# Calculated mean nearest-neighbour distance and density of crystals that contain antimony

This table gives calculated values of the mean nearest-neighbour distance and density for 9 crystals that contain antimony. The calculations were carried out with SevenNet-l3i5 in SevenNet 0.13.0. While the other quantities were calculated, the mean atomic mass is obtained simply from the formula.

| crystal | structure | mean nearest-neighbour distance (Å) | mean atomic mass (u) | density (g/cm³) |
|---|---|---|---|---|
| NbSb2 | C2/m | 2.89 | 112.1 | 8.066 |
| BaMnSb2 | I4/mmm | 3.07 | 108.9 | 5.832 |
| NiSb3 | Im-3 | 2.59 | 106.0 | 7.145 |
| AlGa3In2Sb3As3 | P1 | 2.59 | 88.0 | 5.085 |
| ZnSiSbAs | R3m | 2.53 | 72.5 | 4.787 |
| NaSb | P2_1/c | 3.08 | 72.4 | 3.925 |
| Al2BSb3 | I-4m2 | 2.52 | 71.7 | 4.579 |
| AlGa5SbN5 | Cm | 1.99 | 47.3 | 5.307 |
| Sb2O5 | I4/mmm | 1.92 | 46.2 | 4.045 |

The highest density in the table belongs to NbSb2 (8.066 g/cm³), while NaSb has the lowest (3.925 g/cm³). A higher density usually goes together with a higher mean atomic mass in this table. Not every pair follows this rule. With 5.307 g/cm³ against 4.787 g/cm³, AlGa5SbN5 has a higher density than ZnSiSbAs, but its mean atomic mass is lower: 47.3 u compared with 72.5 u. The lower density of ZnSiSbAs compared with AlGa5SbN5 comes from the space its atoms occupy. The volume per atom is 25.2 Å³ for ZnSiSbAs and 14.8 Å³ for AlGa5SbN5, which outweighs the heavier atoms of ZnSiSbAs.